Table of mean nearest-neighbour distance and formation energy for crystals of four elements

The table below lists mean nearest-neighbour distance and formation energy for 12 crystals of four elements. All values were calculated with PBE in CP2K.

```
crystal       structure  mean nearest-neighbour distance (Å)  formation energy (eV/atom)
GaTlBiI          P6_3mc                                 2.92                      -0.069
Zr2Ta3NbSn2          Pm                                 2.78                      -0.056
HfNiSi2Ge2         F222                                 2.69                      -0.049
Al3Ga3Sb2As4         Cm                                 2.52                      -0.330
Ti2PtWSi4            Pm                                 2.49                      -0.419
Ti2NbSiC2         P-6m2                                 2.24                      -0.796
Ba3ZrTi2O9       P4/mmm                                 2.19                      -3.144
ZrTi2WN4          P-3m1                                 2.18                      -1.156
VW3CN3               Cm                                 1.98                      -0.334
Y2HfTiO7             Cm                                 1.95                      -3.449
AlGaCu2O4         P-3m1                                 1.91                      -1.652
HfSi4GeN8           I-4                                 1.78                      -0.873
```

GaTlBiI comes out with the largest mean nearest-neighbour distance, 2.92 Å. At the other end is HfSi4GeN8, with 1.78 Å. Crystals with a larger mean nearest-neighbour distance mostly have a higher formation energy as well. It is a tendency, not a strict rule. Ba3ZrTi2O9 is one case that doesn't fit. Its mean nearest-neighbour distance of 2.19 Å is larger than the 1.78 Å of HfSi4GeN8. Its formation energy of -3.144 eV/atom is lower than the -0.873 eV/atom of HfSi4GeN8. A further case is GaTlBiI next to HfNiSi2Ge2. The mean nearest-neighbour distance is 2.92 Å for GaTlBiI and 2.69 Å for HfNiSi2Ge2, which makes it larger for GaTlBiI. The formation energy of GaTlBiI, at -0.069 eV/atom, is still lower than that of HfNiSi2Ge2, at -0.049 eV/atom. VW3CN3 has a mean nearest-neighbour distance of 1.98 Å and Y2HfTiO7 one of 1.95 Å, nearly the same. The formation energy is -0.334 eV/atom for VW3CN3 but -3.449 eV/atom for Y2HfTiO7.